Calculated gap between filled and empty levels and maximum atomic spin moment of nitrogen vacancies in crystals that contain nitrogen

Calculations with GPAW at the PBEsol level furnish the gap between filled and empty levels and maximum atomic spin moment of the 11 nitrogen vacancies in crystals that contain nitrogen collected in the following table.

```
crystal     crystal structure                                                                 defect  gap between filled and empty levels (eV)  max. spin moment of an atom (μB)
V3Al3N8                    Pm                              N vacancy (site 8 of 8), cell of 27 atoms                                      0.00                              0.44
Si5GeN8                    Pm                              N vacancy (site 1 of 8), cell of 27 atoms                                      0.00                              0.20
Hf3Si3N8                   R3                             N vacancy (next to 1 Si), cell of 27 atoms                                      0.37                              0.19
HfSi5N8                   I-4                             N vacancy (next to 3 Si), cell of 27 atoms                                      0.10                              0.18
Si2GeN4                    Pm                              N vacancy (site 1 of 8), cell of 27 atoms                                      0.00                              0.16
Mg4Si3SnN8                P-4                             N vacancy (next to 1 Si), cell of 31 atoms                                      0.03                              0.16
Si4SeN4O                   Cm                              N vacancy (site 2 of 2), cell of 29 atoms                                      0.00                              0.15
MgSiN2                 Pna2_1                              N vacancy (site 2 of 2), cell of 31 atoms                                      0.31                              0.14
BN                   wurtzite                                            N vacancy, cell of 35 atoms                                      0.00                              0.12
AlN                  wurtzite  N vacancy, −0.5% biaxial strain in the (0001) plane, cell of 35 atoms                                      0.00                              0.09
Ge3N4                   I-43d                                            N vacancy, cell of 27 atoms                                      0.00                              0.07
```

The maximum atomic spin moment does not appear to follow the gap between filled and empty levels in any consistent way here.